For 12 crystals of space group Pmc2_1, the maximum zone-centre phonon frequency without LO shift and bulk modulus were computed with SevenNet-0, using SevenNet. The results are given in the table. The mean atomic mass in the table is not a result of the calculations. It follows directly from the formula.

```
crystal     mean atomic mass (u)  max. phonon at Γ, no LO shift (cm⁻¹)  bulk modulus (GPa)
YTiCoNi                       64                                   236                 109
Cu2BrCl                       61                                   239                  57
Ga2FeCo                       64                                   239                 104
PtRuSiGe                      99                                   328                 102
Ni2SiGe                       55                                   336                 148
CoPtSiGe                      89                                   359                 137
TiRu2MoSi2                    67                                   365                 197
CoNi3Si2                      49                                   376                 179
TiWSi2                        72                                   391                 197
HfWSi2                       105                                   405                 190
ZrWSi2                        83                                   405                 183
VCo2NiSi2                     47                                   441                 189
```

The bulk modulus and the maximum zone-centre phonon frequency without LO shift tend to go together in this table: a higher bulk modulus usually comes with a higher maximum zone-centre phonon frequency without LO shift. TiRu2MoSi2 and ZrWSi2 go against this trend. TiRu2MoSi2 has the higher bulk modulus of the two (197 GPa against 183 GPa), yet its maximum zone-centre phonon frequency without LO shift (365 cm⁻¹) is lower than that of ZrWSi2 (405 cm⁻¹). If we separate out the 9 crystals that contain silicon, their mean bulk modulus comes to 169 GPa, against 90 GPa for the rest. The series TiWSi2 197 GPa, ZrWSi2 183 GPa, HfWSi2 190 GPa replaces one element by the next one down its group each time. The bulk modulus does not follow a steady trend along it.